This table collects calculated density of states near the Fermi level and distance to the site's neighbours for 7 point defects in crystals that contain copper. The method throughout is PBEsol, and the program is VASP.

\begin{tabular}{lrrrr}
\hline
crystal & crystal structure & defect & DOS within 0.4 eV of the Fermi level (states/eV per atom) & mean distance to neighbours (Å) \\
\hline
Cu3Ag3Sn2 & Pm & 16.7\% Cd & 0.25 & 2.95 \\
AlCu3Ag4 & Pmm2 & 6.25\% Cd & 0.31 & 2.81 \\
Al2Cu & P-3m1 & Li-doped, +2\% biaxial strain in the (0001) plane, cell of 27 atoms & 0.31 & 2.74 \\
Cu3Se2 & P-42\_1m & In-doped, cell of 30 atoms & 0.50 & 2.68 \\
MgAl2Cu & Cmcm & 12.5\% Li & 0.28 & 2.64 \\
Al3CoCu & P3m1 & Pt-doped, cell of 30 atoms & 0.34 & 2.61 \\
NiCu & WC type & 8.33\% Co & 1.11 & 2.47 \\
\hline
\end{tabular}

As a rule, crystals with a higher density of states near the Fermi level have a smaller distance to the site's neighbours, though the tendency is not strict. One exception is AlCu3Ag4 with 6.25% Cd. Its density of states near the Fermi level is higher than that of MgAl2Cu with 12.5% Li (0.31 states/eV per atom against 0.28 states/eV per atom), yet its distance to the site's neighbours is larger (2.81 Å against 2.64 Å). The largest distance to the site's neighbours in the table belongs to Cu3Ag3Sn2 with 16.7% Cd (2.95 Å). The smallest distance to the site's neighbours belongs to NiCu with 8.33% Co (2.47 Å).